**Density of states near the Fermi level, surface energy, work function and mean nearest-neighbour distance of films with (110) faces**

Below are density of states near the Fermi level, surface energy, work function and mean nearest-neighbour distance of 9 films with (110) faces. All values come from LDA calculations in SIESTA.

```json
[
  {"crystal": "Sn(110)", "crystal structure": "fcc", "film": "5.1 Å", "DOS within 0.2 eV of the Fermi level (states/eV per atom)": 0.673, "surface energy (J/m²)": 0.520, "work function (eV)": 4.29, "mean nearest-neighbour distance (Å)": 3.129},
  {"crystal": "HfN(110)", "crystal structure": "rock salt", "film": "11.3 Å", "DOS within 0.2 eV of the Fermi level (states/eV per atom)": 0.405, "surface energy (J/m²)": 3.368, "work function (eV)": 3.25, "mean nearest-neighbour distance (Å)": 2.174},
  {"crystal": "MnFe(110)", "crystal structure": "CsCl type", "film": "5.9 Å", "DOS within 0.2 eV of the Fermi level (states/eV per atom)": 1.581, "surface energy (J/m²)": 3.620, "work function (eV)": 5.01, "mean nearest-neighbour distance (Å)": 2.324},
  {"crystal": "MnNiSb(110)", "crystal structure": "half-Heusler", "film": "6.2 Å", "DOS within 0.2 eV of the Fermi level (states/eV per atom)": 0.484, "surface energy (J/m²)": 1.745, "work function (eV)": 4.49, "mean nearest-neighbour distance (Å)": 2.442},
  {"crystal": "Al2PtRh(110)", "crystal structure": "P4/mmm", "film": "8.8 Å", "DOS within 0.2 eV of the Fermi level (states/eV per atom)": 0.298, "surface energy (J/m²)": 1.583, "work function (eV)": 4.81, "mean nearest-neighbour distance (Å)": 2.513},
  {"crystal": "MgAu(110)", "crystal structure": "CsCl type", "film": "11.5 Å", "DOS within 0.2 eV of the Fermi level (states/eV per atom)": 0.337, "surface energy (J/m²)": 1.286, "work function (eV)": 4.12, "mean nearest-neighbour distance (Å)": 2.765},
  {"crystal": "ZnCdPt2(110)", "crystal structure": "P4/mmm", "film": "8.2 Å", "DOS within 0.2 eV of the Fermi level (states/eV per atom)": 0.352, "surface energy (J/m²)": 2.084, "work function (eV)": 4.57, "mean nearest-neighbour distance (Å)": 2.616},
  {"crystal": "NbC(110)", "crystal structure": "zinc blende", "film": "6.8 Å", "DOS within 0.2 eV of the Fermi level (states/eV per atom)": 0.335, "surface energy (J/m²)": 2.391, "work function (eV)": 3.98, "mean nearest-neighbour distance (Å)": 2.021},
  {"crystal": "Cu(110)", "crystal structure": "fcc", "film": "18.9 Å", "DOS within 0.2 eV of the Fermi level (states/eV per atom)": 0.273, "surface energy (J/m²)": 2.525, "work function (eV)": 4.53, "mean nearest-neighbour distance (Å)": 2.460}
]
```

Of the crystals listed, Sn(110) has the largest mean nearest-neighbour distance (3.129 Å) and NbC(110) the smallest mean nearest-neighbour distance (2.021 Å). The surface energy and the mean nearest-neighbour distance largely run against each other: a higher surface energy usually comes with a smaller mean nearest-neighbour distance. MnFe(110) departs from this. Its surface energy is higher than that of NbC(110) (3.620 J/m² against 2.391 J/m²), yet its mean nearest-neighbour distance is larger (2.324 Å against 2.021 Å).